Computed band gap and electron affinity of single layers that contain chlorine

Listed below are 8 single layers that contain chlorine. For each, the band gap and electron affinity were obtained by calculation with LDA in GPAW. The crystal structures had previously been relaxed with PBEsol.

```
crystal   band gap (eV)  electron affinity (eV)
MgCdICl3           3.37                   3.701
MgCdCl4            4.23                   3.976
MgCdI3Cl           2.24                   4.097
LiBiCl4            2.73                   4.624
AgBiCl4            1.38                   4.814
KBiCl4             2.57                   5.011
CdGeCl6            2.51                   5.100
CrCoCl6            0.96                   5.578
```

The band gap ranges from 0.96 eV for CrCoCl6 to 4.23 eV for MgCdCl4. The electron affinity and the band gap tend to move in opposite directions across the table. Of KBiCl4 and MgCdI3Cl, it is KBiCl4 that has the larger electron affinity (5.011 eV, against 4.097 eV for MgCdI3Cl). Its band gap, however, is larger: 2.57 eV against 2.24 eV. Of the crystals listed, 3 contain magnesium. Their mean band gap is 3.28 eV, while that of the others is 2.03 eV.